Densities in crystals of three elements

The values in the following table are the densities of 19 crystals of three elements. I obtained them from PBE calculations carried out in VASP 6.6.1. Of the quantities listed, only the mean atomic mass is not a calculated value, because it is given by the formula.

| crystal | density (g/cm³) | mean atomic mass (u) |
|---|---|---|
| Li2AlO (Cmmm) | 1.586 | 14 |
| AlB2H2 (Cmmm) | 2.233 | 10 |
| AlB3P4 (I-42m) | 2.757 | 23 |
| Y2MgC2 (P4/mmm) | 3.099 | 45 |
| ScAlN2 (Pna2_1) | 3.353 | 25 |
| BeCdF4 (P4/mmm) | 3.936 | 33 |
| KGe3Pb (Pm-3m) | 4.301 | 93 |
| TiIn2Te3 (P6/mmm) | 5.158 | 110 |
| Y3AlN4 (Fmm2) | 5.245 | 44 |
| La4LuF3 (P6/mmm) | 5.771 | 98 |
| SrRhN2 (P4/mmm) | 6.172 | 55 |
| SbAsN2 (P4/mmm) | 6.523 | 56 |
| CdTeSe4 (F-43m) | 6.538 | 93 |
| Zr4AgSe3 (P-6m2) | 7.148 | 89 |
| Cd2HgTe3 (P-3m1) | 7.744 | 135 |
| Li3CuAu2 (P3m1) | 8.227 | 80 |
| La2Ta2O (P4/nmm) | 8.470 | 131 |
| CuWN2 (P-6m2) | 9.009 | 69 |
| PtMoGe4 (P2_1/m) | 9.438 | 97 |

Where one crystal has a higher mean atomic mass than another, its density is usually higher too. The density of TiIn2Te3 is lower than that of CuWN2 (5.158 g/cm³ against 9.009 g/cm³), even though TiIn2Te3 has the higher mean atomic mass (110 u against 69 u). TiIn2Te3 has heavier atoms than CuWN2 and is still less dense. The reason is the volume per atom, 35.4 Å³ for TiIn2Te3 against 12.7 Å³ for CuWN2. A mean density of 3.035 g/cm³ for the 5 crystals that contain aluminium stands against a mean of 6.538 g/cm³ for all others. No crystal here exceeds the density of PtMoGe4, which is 9.438 g/cm³, and none falls below that of Li2AlO, which is 1.586 g/cm³.